## Crystals that contain iodine, effective hole mass, density and volume per atom

I calculated the effective hole mass, density and volume per atom of 8 crystals that contain iodine with PBE+D3(BJ), using Quantum ESPRESSO, and collected the results in the table below.

```
crystal,structure,hole mass (mₑ),density (g/cm³),volume per atom (Å³)
BiIO,Pnma,0.79,7.7,25.2
NaI,rock salt,0.74,3.9,32.2
AsI3,R-3,0.94,5.2,36.2
BiI,C2/m,0.49,7.1,39.2
BiSbI6,R3,1.35,5.5,41.2
KI,rock salt,1.01,3.2,42.9
RbI,rock salt,1.11,3.6,49.0
CsI,rock salt,1.23,3.8,57.1
```

Crystals with a higher density mostly have a smaller volume per atom. Against this tendency, the volume per atom of BiI (39.2 Å³) is larger than that of NaI (32.2 Å³), although BiI has a higher density (7.1 g/cm³ against 3.9 g/cm³).

BiI has more volume per atom than NaI and is still the denser of the two. This follows from the mean atomic masses, 167.9 u for BiI and 74.9 u for NaI: density is mean atomic mass over volume per atom, and the mass difference outweighs the volume difference. I see the same kind of exception for CsI and KI. With 3.8 g/cm³, CsI has a higher density than KI with 3.2 g/cm³, but its volume per atom of 57.1 Å³ is larger than the 42.9 Å³ of KI. Its atoms being heavier on average (129.9 u against 83.0 u for KI) is what makes CsI the denser crystal, even with its larger volume per atom. Density is simply the mean atomic mass divided by the volume per atom. In the series NaI 3.9 g/cm³, KI 3.2 g/cm³, RbI 3.6 g/cm³, CsI 3.8 g/cm³, only one element changes, moving down a group of the periodic table, but the density neither rises nor falls all the way. I find the highest density for BiIO (7.7 g/cm³) and the lowest density for KI (3.2 g/cm³). For the 3 crystals that contain bismuth, the density averages 6.8 g/cm³, against 3.9 g/cm³ for the remaining ones.